## Distance to the site's neighbours, change in volume per atom and substitution energy for a set of point defects in crystals that contain barium

Below you will find 10 point defects in crystals that contain barium with their distance to the site's neighbours, change in volume per atom and substitution energy, all of them computed with PET-MAD-S 1.6 in UPET.

| crystal | crystal structure | defect | mean distance to neighbours (Å) | change in volume (%) | substitution energy (eV) |
|---|---|---|---|---|---|
| Ba2TiSnO6 | Fm-3m | Ga-doped, cell of 40 atoms | 2.012 | 0.074 | 6.0 |
| BaSrZrGeO6 | F-43m | K-doped, cell of 40 atoms | 2.846 | -0.909 | 3.7 |
| Ba3SrS4 | Pm-3m | Mg-doped, cell of 32 atoms | 3.116 | 0.312 | 2.7 |
| BaGa6Ir | P4/mmm | K-doped, cell of 32 atoms | 3.434 | -0.348 | 1.8 |
| Ba2In2O5 | Ima2 | Ge-doped, cell of 36 atoms | 2.060 | -2.029 | 0.6 |
| BaHg | CsCl type | Cd-doped, cell of 32 atoms | 3.648 | -0.017 | 0.4 |
| BaZn2As2 | I4/mmm | Te-doped, cell of 25 atoms | 2.810 | 2.247 | 0.0 |
| Ba3SrSi8 | C2/m | Ge-doped, cell of 36 atoms | 2.494 | 0.464 | -0.2 |
| BaAlSi | P-6m2 | La-doped, cell of 24 atoms | 3.482 | -2.304 | -0.5 |
| Ba2ZrTaO6 | Fm-3m | Sc-doped, cell of 40 atoms | 2.134 | -0.649 | -1.7 |

- The distance to the site's neighbours ranges from 2.012 Å for Ga-doped Ba2TiSnO6 to 3.648 Å for Cd-doped BaHg.
- The substitution energy does not follow the distance to the site's neighbours in any obvious pattern here.
- With distances to the site's neighbours of 2.846 Å and 2.810 Å, K-doped BaSrZrGeO6 and Te-doped BaZn2As2 hardly differ in this respect. In substitution energy, though, they are clearly apart: 3.7 eV for K-doped BaSrZrGeO6 and 0.0 eV for Te-doped BaZn2As2.